## Calculated transverse speed of sound and Poisson's ratio for crystals that contain palladium

Below are the transverse speed of sound and Poisson's ratio for 12 crystals that contain palladium, calculated with optB88-vdW as implemented in CP2K.

| crystal | structure | transverse speed of sound (km/s) | Poisson's ratio |
|---|---|---|---|
| PdTe | zinc blende | 0.465 | 0.49 |
| PdTe | NiAs type | 1.551 | 0.40 |
| LuPd2Sn | Heusler | 1.708 | 0.38 |
| TiPdGe | half-Heusler | 2.570 | 0.34 |
| Zr2Pd | I4/mmm | 2.454 | 0.34 |
| TiPdSn | half-Heusler | 2.425 | 0.33 |
| PdGe | Pnma | 2.220 | 0.33 |
| ScPd3 | Cu3Au type | 2.582 | 0.32 |
| Hf2Pd | I4/mmm | 2.081 | 0.32 |
| HfPdSn | half-Heusler | 2.305 | 0.30 |
| ZrPdSn | half-Heusler | 2.579 | 0.30 |
| PdP2 | Pa-3 | 3.933 | 0.23 |

The transverse speed of sound and the Poisson's ratio broadly run against each other here: where the first is higher, the second is usually lower. This does not hold for TiPdGe and Hf2Pd: the transverse speed of sound of TiPdGe is higher (2.570 km/s compared with 2.081 km/s), but its Poisson's ratio is higher, 0.34 against 0.32.

The transverse speed of sound is highest for PdP2, at 3.933 km/s, and lowest for PdTe (zinc blende), at 0.465 km/s. The series TiPdSn 2.425 km/s, ZrPdSn 2.579 km/s, HfPdSn 2.305 km/s changes only one element, moving down a group, but the transverse speed of sound does not follow a single direction.